Band gap and surface energy of films that contain tellurium

For this exercise we take 13 films that contain tellurium and tabulate their band gap and surface energy, values that were calculated with PBEsol using GPAW.

| crystal | crystal structure | film | band gap (eV) | surface energy (J/m²) |
|---|---|---|---|---|
| Sn2TeSe(11-20) | R-3m | 10.8 Å | 0.0 | 0.44 |
| Pb5Te2Se3(100) | C2/m | 19.1 Å | 0.6 | 0.40 |
| Ge2TeS(11-20) | R3m | 8.0 Å | 0.7 | 0.28 |
| PbTe(110) | rock salt | 13.7 Å | 0.7 | 0.35 |
| Mn3FeTe4(10-10) | P-3m1 | 3.5 Å | 0.0 | 0.67 |
| ZnSnTe3(11-20) | R3m | 4.2 Å | 0.9 | 0.14 |
| Ta2NbTe6(010) | C2/m | 3.6 Å | 0.0 | 0.65 |
| NiTe2(10-10) | CdI2 type | 13.3 Å | 0.0 | 0.62 |
| Rh3Te2(100) | Cmcm | 5.5 Å | 0.0 | 1.04 |
| InAuTe2(11-20) | R3m | 6.8 Å | 0.2 | 0.27 |
| Ge5Te4S(010) | Cm | 8.2 Å | 0.6 | 0.33 |
| PtTe(10-11) | R-3m | 10.1 Å | 0.0 | 0.91 |
| TiTe2(001) | Fd-3m | 10.8 Å | 0.0 | 0.45 |

If we order the crystals by band gap, the surface energy mostly decreases along the list, so a larger band gap tends to come with a lower surface energy. One exception is PbTe(110) compared with InAuTe2(11-20). Its band gap of 0.7 eV exceeds the 0.2 eV of InAuTe2(11-20), while its surface energy of 0.35 J/m² is higher than the 0.27 J/m² of InAuTe2(11-20). The surface energy ranges from 0.14 J/m² for ZnSnTe3(11-20) up to 1.04 J/m² for Rh3Te2(100).